I calculated the density of states near the Fermi level and work function of 6 films with (010) faces with r2SCAN+SOC, using the unnamed plane-wave code, and the values are collected below. I used structures that had been relaxed beforehand with LDA.

| crystal | crystal structure | film | DOS within 0.2 eV of the Fermi level (states/eV per atom) | work function (eV) |
|---|---|---|---|---|
| Ta10Bi2As3P5(010) | – | 8 Å, Bi at the surface | 0.389 | 4.385 |
| Ta10Sb2As3P5(010) | – | 8 Å, Sb at the surface | 0.527 | 4.727 |
| TiTaSi2(010) | Cmmm | 11.1 Å | 0.515 | 3.878 |
| WMoSi4(010) | Cmmm | 11.7 Å | 0.289 | 4.556 |
| PdPtSi2(010) | Pmc2_1 | 17.8 Å | 0.390 | 4.795 |
| NbWCN(010) | Cm | 8.7 Å | 0.476 | 4.292 |

There is no clear pattern connecting the density of states near the Fermi level with the work function in these data. The 3 crystals that contain tantalum have a mean density of states near the Fermi level of 0.477 states/eV per atom, the others one of 0.385 states/eV per atom. The density of states near the Fermi level ranges from 0.289 states/eV per atom for WMoSi4(010) to 0.527 states/eV per atom for Ta10Sb2As3P5(010).